## Worked example: volume per atom and longitudinal speed of sound of crystals of space group Fd-3m

The table below lists the volume per atom and longitudinal speed of sound of 16 crystals of space group Fd-3m, all calculated with PET-OMat-S in UPET 0.3.1.

| crystal | volume per atom (Å³) | longitudinal speed of sound (km/s) |
|---|---|---|
| Si3N4 | 8.43 | 12.7 |
| Co3O4 | 9.63 | 7.0 |
| NbCrN2 | 9.87 | 7.8 |
| FeNiO2 | 10.00 | 5.9 |
| Ni | 11.33 | 5.8 |
| Co | 11.40 | 5.7 |
| Mg2Re2O7 | 11.80 | 6.0 |
| FeRu | 12.91 | 5.2 |
| La2V2O7 | 12.94 | 6.7 |
| Hf3N4 | 13.29 | 5.5 |
| Zr3N4 | 13.73 | 7.3 |
| Rh | 15.03 | 5.2 |
| Pd | 16.18 | 4.6 |
| KOs2S6 | 24.68 | 4.4 |
| NaBiSe2 | 27.51 | 3.3 |
| LiSbTe2 | 28.80 | 3.2 |

The volume per atom is largest for LiSbTe2 (28.80 Å³) and smallest for Si3N4 (8.43 Å³). As a general tendency, where the volume per atom is larger, the longitudinal speed of sound is lower. Compare Zr3N4 with Ni. The volume per atom of Zr3N4 is larger (13.73 Å³ against 11.33 Å³), while its longitudinal speed of sound is higher (7.3 km/s against 5.8 km/s).